### Fermi velocity and density of states near the Fermi level for crystals of space group Cmmm

The table lists the Fermi velocity and density of states near the Fermi level of 14 crystals of space group Cmmm, calculated with WC in FLEUR. Before these calculations, all structures had been relaxed with r2SCAN.

| crystal | mean Fermi velocity (×10⁵ m/s) | DOS within 0.2 eV of the Fermi level (states/eV per atom) |
|---|---|---|
| TiMo | 4.42 | 1.2 |
| CuAu3 | 10.60 | 0.3 |
| NbW | 7.34 | 0.6 |
| W2SiGe | 6.52 | 0.7 |
| NiIr | 2.98 | 1.8 |
| AgAu3 | 11.62 | 0.3 |
| NbCo2Mo | 4.09 | 1.0 |
| TiCo2Mo | 3.35 | 1.1 |
| CuIr | 3.84 | 1.1 |
| TiSi | 4.36 | 0.6 |
| MnIr | 4.63 | 0.9 |
| TaCo2Mo | 3.96 | 1.0 |
| ZnAu3 | 9.15 | 0.3 |
| VW3 | 6.14 | 0.5 |

Of all entries, AgAu3 reaches the highest Fermi velocity with 11.62 ×10⁵ m/s, while NiIr stays at 2.98 ×10⁵ m/s, the lowest value listed. The density of states near the Fermi level and the Fermi velocity tend to move in opposite directions: where the density of states near the Fermi level is higher, the Fermi velocity is usually lower. Compare TiMo and TaCo2Mo: the density of states near the Fermi level of TiMo is higher (1.2 states/eV per atom against 1.0 states/eV per atom), while its Fermi velocity of 4.42 ×10⁵ m/s is higher than the 3.96 ×10⁵ m/s of TaCo2Mo. A further case is MnIr against TiSi: density of states near the Fermi level of 0.9 states/eV per atom for MnIr and 0.6 states/eV per atom for TiSi, so MnIr has the higher density of states near the Fermi level, whereas the Fermi velocity of MnIr is higher (4.63 ×10⁵ m/s against 4.36 ×10⁵ m/s). Among the 3 crystals that contain gold, the Fermi velocity averages 10.46 ×10⁵ m/s. The other crystals average 4.69 ×10⁵ m/s.